Crystals of space group P3m1: computed formation energies

The table lists formation energies for 15 crystals of space group P3m1, calculated at the PBEsol level with GPAW. The formula alone fixes the mean atomic mass, so this column is not a computed result.

```
crystal	mean atomic mass (u)	formation energy (eV/atom)
LuCuSbI	122	-0.33
In2NiAu	121	0.09
Al3CoPt4	115	-0.52
VMnPbAs	97	0.07
Ni3PtRu3Ge4	88	-0.19
FeCu5Se6	71	-0.08
Si4Ge9Sn3	70	0.08
Al3CuPt	68	-0.59
Ti3Al2W3C4	66	-0.55
Fe3CoNi2	57	0.02
Be3Cd3TeS5	54	-0.62
Si5Ge6C	49	0.24
Zn5Cd2GeO8	47	-1.21
SiSn3O8	43	-1.58
Si3Ge2C	40	0.34
```

The table gives no sign of a systematic relation between formation energy and mean atomic mass. Si3Ge2C has the highest formation energy in the table (0.34 eV/atom), and SiSn3O8 has the lowest formation energy (-1.58 eV/atom).